Computed formation energy, density and mean nearest-neighbour distance of crystals of space group Cmc2_1

We look at 12 crystals of space group Cmc2_1 in this table. The formation energy, density and mean nearest-neighbour distance were calculated with PET-OMat-S, using UPET 0.3.1.

```
crystal    formation energy (eV/atom)  density (g/cm³)  mean nearest-neighbour distance (Å)
Ga3As2N                        −0.279              5.5                               2.1591
LiSi2N3                        −1.205              2.9                               1.7800
Al2GaP3                        −0.554              2.9                               2.3814
In3SbAsP                        0.004              6.2                               2.7285
MgZn2Se2S                      −0.929              4.1                               2.4243
Ga3PN2                         −0.362              5.2                               2.0526
GeSnSe2                        −0.320              5.5                               2.6920
Ga2InAs3                       −0.278              5.2                               2.5170
YGa2N3                         −0.838              5.5                               2.0190
Sc2GaN3                        −1.307              4.3                               2.0226
Al2InAs3                       −0.394              4.3                               2.5109
PdPt2Te3                       −0.278             10.9                               2.7369
```

Compare the mean nearest-neighbour distance with the formation energy. On the whole, a larger mean nearest-neighbour distance comes with a higher formation energy. Compare MgZn2Se2S with Ga3PN2. The mean nearest-neighbour distance is 2.4243 Å for MgZn2Se2S and 2.0526 Å for Ga3PN2. By the tendency, you would expect the opposite of what we find: the formation energy of MgZn2Se2S is lower, −0.929 eV/atom against −0.362 eV/atom. Ga3PN2 and Sc2GaN3 have nearly the same mean nearest-neighbour distance, 2.0526 Å and 2.0226 Å. Their formation energy differs clearly: −0.362 eV/atom against −1.307 eV/atom.